Work function, density of states near the Fermi level and surface energy across films that contain magnesium

The work function, density of states near the Fermi level and surface energy below were calculated for 6 films that contain magnesium with r2SCAN, using GPAW.

```
crystal       crystal structure    film  work function (eV)  DOS within 0.2 eV of the Fermi level (states/eV per atom)  surface energy (J/m²)
MgZr(11-20)                R-3m  10.6 Å                3.40                                                       0.89                  1.419
BaMg2(10-10)           P6_3/mmc  17.0 Å                2.34                                                       0.85                  0.478
YMgTl(10-10)              P-62m  12.9 Å                3.40                                                       0.58                  1.270
MgGaIn2(110)              I-4m2   6.6 Å                4.10                                                       0.42                  0.552
MgAl2Cu(001)               Cmcm  10.6 Å                4.27                                                       0.42                  1.559
MgAlB4(100)                Immm   4.6 Å                4.70                                                       0.34                  2.730
```

On the whole, the density of states near the Fermi level is lower where the work function is larger. MgZr(11-20) and BaMg2(10-10) are an exception. With 3.40 eV against 2.34 eV, MgZr(11-20) has the larger work function, yet its density of states near the Fermi level of 0.89 states/eV per atom is higher than the 0.85 states/eV per atom of BaMg2(10-10). The work function ranges from 2.34 eV for BaMg2(10-10) to 4.70 eV for MgAlB4(100).